# Crystals of space group Pm that contain phosphorus: Poisson's ratio, bulk modulus, longitudinal speed of sound and volume per atom

For 10 crystals of space group Pm that contain phosphorus, the Poisson's ratio, bulk modulus, longitudinal speed of sound and volume per atom were computed at the PBEsol level in VASP 6.6.1 and are listed here.

| crystal | Poisson's ratio | bulk modulus (GPa) | longitudinal speed of sound (km/s) | volume per atom (Å³) |
|---|---|---|---|---|
| Al3GaSbAs2P | 0.27 | 69.26 | 5.50 | 23.6 |
| AlGa2BP2N2 | 0.26 | 135.08 | 7.62 | 13.4 |
| Al6As5P | 0.27 | 74.65 | 6.07 | 22.5 |
| In4AsP3 | 0.29 | 63.64 | 4.56 | 26.1 |
| Al4AsP3 | 0.28 | 83.07 | 7.17 | 21.0 |
| Li6AsPO8 | 0.27 | 71.30 | 6.60 | 10.1 |
| Al4PN3 | 0.27 | 153.54 | 9.33 | 12.5 |
| Al2In2AsP3 | 0.28 | 72.17 | 5.49 | 23.5 |
| Ga4AsP3 | 0.24 | 80.98 | 5.74 | 20.7 |
| Ga6Sb3AsP2 | 0.26 | 62.04 | 4.60 | 24.6 |

In most cases, the crystals with the higher bulk modulus also showed the higher longitudinal speed of sound. The trend did not hold for Ga4AsP3 and Li6AsPO8: Ga4AsP3 had the higher bulk modulus (80.98 GPa, against 71.30 GPa for Li6AsPO8), but its longitudinal speed of sound, 5.74 km/s, was lower than that of Li6AsPO8, 6.60 km/s.